This table covers 7 crystals of space group F-43m that contain iridium. It shows elastic constant C11, minimum optical phonon frequency, shear modulus and density. Each value is a PET-OMat-S result from UPET 0.3.1.

| crystal | C11 (GPa) | min. optical phonon at Γ (cm⁻¹) | shear modulus (GPa) | density (g/cm³) |
|---|---|---|---|---|
| TiVIrMo | 413.24 | 182.1 | 104.99 | 10.982 |
| SmScIr4 | 276.93 | 32.1 | 78.64 | 14.988 |
| ZrTiIrMo | 318.64 | 157.4 | 74.61 | 10.653 |
| AlCoNiIr | 213.62 | 159.6 | 54.20 | 11.197 |
| ZnRhIrGe | 233.49 | 137.3 | 45.70 | 12.760 |
| GdMgIr4 | 220.59 | 28.0 | 45.37 | 15.004 |
| AlCoAgIr | 170.38 | 128.6 | 27.62 | 11.252 |

Compare the two ends. GdMgIr4 shows the highest density, 15.004 g/cm³. ZrTiIrMo shows the lowest density, 10.653 g/cm³. Crystals with a higher density mostly have a lower minimum optical phonon frequency. The trend is not strict. TiVIrMo goes against this. Its density is higher than that of ZrTiIrMo, 10.982 g/cm³ against 10.653 g/cm³. Yet its minimum optical phonon frequency is higher: 182.1 cm⁻¹ against 157.4 cm⁻¹.